Point defects in crystals that contain zirconium and their gap between filled and empty levels and maximum atomic spin moment

This update covers 7 point defects in crystals that contain zirconium, with the gap between filled and empty levels and maximum atomic spin moment of each calculated with PBE in ABINIT 10.8.3.

```
crystal    crystal structure                                      defect  gap between filled and empty levels (eV)  max. spin moment of an atom (μB)
ZrHfO4                P2_1/m           Li interstitial, cell of 25 atoms                                     0.054                             0.212
ZrHfTi2O8                I-4  Ti vacancy (site 1 of 2), cell of 23 atoms                                     0.184                             0.672
Ba2ZrTiO6              Fm-3m                                     16.7% N                                     0.000                             0.676
ZrHfSi2O8              I-4m2  Si vacancy (site 2 of 2), cell of 35 atoms                                     0.000                             0.817
Zr3HfO8                 Amm2           Li interstitial, cell of 25 atoms                                     0.000                             0.095
Zr3Si3N8                  R3                   B-doped, cell of 28 atoms                                     0.268                             0.487
ZrSi5N8                  I-4            N interstitial, cell of 29 atoms                                     0.321                             0.361
```

Put side by side, the gap between filled and empty levels and maximum atomic spin moment values show no clear pattern. Splitting the table, we find a mean gap between filled and empty levels of 0.196 eV for the 3 crystals that contain silicon and 0.059 eV for the others.